## Computed surface energy, work function and net spin moment per atom, films with (100) faces

The table lists the surface energy, work function and net spin moment per atom of 6 films with (100) faces, calculated with PBE in VASP.

```
crystal       crystal structure    film  surface energy (J/m²)  work function (eV)  net moment per atom (μB)
FeCl2(100)               rutile   8.9 Å                    0.0                 5.8                     1.333
MnO2(100)                rutile  11.1 Å                    0.9                 6.9                     1.000
Fe2SiGe(100)               P2_1   4.6 Å                    1.5                 4.5                     0.943
Ni2Rh3(100)                C2/m   3.8 Å                    2.1                 4.8                     0.673
NiPd(100)                  Pmmn   6.7 Å                    1.7                 4.5                     0.531
LiCoAs(100)              P4/nmm   3.8 Å                    1.1                 4.2                     0.274
```

At 6.9 eV, the work function of MnO2(100) is the largest. At 4.2 eV, that of LiCoAs(100) is the smallest. Crystals with a larger net spin moment per atom mostly have a larger work function. An exception: FeCl2(100) has a larger net spin moment per atom than MnO2(100) (1.333 μB against 1.000 μB), and still its work function of 5.8 eV is smaller than that of MnO2(100), 6.9 eV.